Recorded below are the mean nearest-neighbour distance and surface energy of 19 films with (0001) faces. Every value was calculated with PET-MAD-S 1.6 using UPET 0.3.1.

```
crystal        crystal structure    film  mean nearest-neighbour distance (Å)  surface energy (J/m²)
Ga2O3(0001)                 R-3c   6.7 Å                                 1.86                    1.1
Si3As3N(0001)             P6_3/m   9.6 Å                                 2.04                    0.1
Ba3GaN3(0001)             P6_3/m  11.4 Å                                 2.22                    0.5
Mn3Ir(0001)             P6_3/mmc   5.9 Å                                 2.40                    3.0
VSi2(0001)                P6_222   6.3 Å                                 2.46                    2.3
TaSiGe(0001)              P3_212  11.2 Å                                 2.60                    2.0
PtIr3(0001)             P6_3/mmc   4.5 Å                                 2.64                    2.1
CuAu2(0001)                P-3m1  13.4 Å                                 2.65                    0.7
ZrTi3(0001)             P6_3/mmc   4.7 Å                                 2.70                    1.9
Mg2PtSn(0001)           P6_3/mmc   4.2 Å                                 2.73                    1.0
Al(0001)                     hcp   9.4 Å                                 2.82                    0.9
YAl3(0001)              P6_3/mmc   6.8 Å                                 2.83                    1.2
Ag(0001)                     hcp   9.6 Å                                 2.90                    0.9
Au(0001)                P6_3/mmc   4.8 Å                                 2.92                    0.8
HfSn2(0001)               P6_222  12.6 Å                                 2.96                    1.3
Hf3Sb(0001)             P6_3/mmc   5.1 Å                                 2.99                    1.6
Zr(0001)                     hcp  10.3 Å                                 3.07                    1.8
Mg(0001)                     hcp  15.5 Å                                 3.19                    0.6
Na3Bi(0001)             P6_3/mmc  11.2 Å                                 3.25                    0.4
```

The surface energy ranges from 0.1 J/m² for Si3As3N(0001) to 3.0 J/m² for Mn3Ir(0001). The mean nearest-neighbour distance and the surface energy show no evident connection here. For CuAu2(0001) and ZrTi3(0001) the mean nearest-neighbour distance is nearly equal (2.65 Å, 2.70 Å), while the surface energy differs markedly (0.7 J/m², 1.9 J/m²).